### Table of defect formation energy, outward shift of the neighbours and maximum shift of a host atom for point defects in crystals that contain zinc

This entry collects 8 point defects in crystals that contain zinc. For each one I list the defect formation energy, outward shift of the neighbours and maximum shift of a host atom, calculated in SevenNet at the SevenNet-0 level.

| crystal | crystal structure | defect | defect formation energy (eV) | mean outward shift of neighbours (Å) | max. shift of a host atom (Å) |
|---|---|---|---|---|---|
| Mg3Zn2CdO6 | P3m1 | Mg vacancy (site 3 of 3), cell of 35 atoms | 7.597 | 0.40 | 0.60 |
| MgZnO2 | P3m1 | Zn vacancy, cell of 35 atoms | 5.287 | 0.28 | 0.51 |
| MgHf2ZnO6 | R3 | Hf vacancy (site 1 of 2), cell of 39 atoms | 15.789 | 0.23 | 0.50 |
| ScZnAlO4 | R3m | O vacancy (next to 1 Al and 3 Sc), −3% biaxial strain in the (0001) plane, cell of 27 atoms | 6.909 | 0.12 | 0.36 |
| MgZn5O6 | Cm | Zn vacancy (site 4 of 5), cell of 23 atoms | 5.470 | 0.22 | 0.28 |
| HfZn2GeO6 | R3 | Ge-on-Zn antisite (site 1 of 2), cell of 40 atoms | 2.112 | 0.19 | 0.19 |
| ZnS | P6_3mc | Zn vacancy (site 3 of 3), cell of 35 atoms | 3.439 | -0.06 | 0.11 |
| Li2ZnSeO | P4/mmm | Zn-on-Li antisite, cell of 40 atoms | 1.760 | -0.01 | 0.06 |

The outward shift of the neighbours and the maximum shift of a host atom tend to rise together in this table, although a few rows break the pattern. The Zn vacancy in MgZn5O6 and the O vacancy in ScZnAlO4 do not fit the trend: outward shift of the neighbours 0.22 Å against 0.12 Å, yet maximum shift of a host atom 0.28 Å against 0.36 Å, so the maximum shift of a host atom of the Zn vacancy in MgZn5O6 is smaller. I get the smallest maximum shift of a host atom for the Zn-on-Li antisite in Li2ZnSeO (0.06 Å) and the largest maximum shift of a host atom for the Mg vacancy in Mg3Zn2CdO6 (0.60 Å).

I treat the defects as neutral and take the pure elements as the reservoir for added or removed atoms.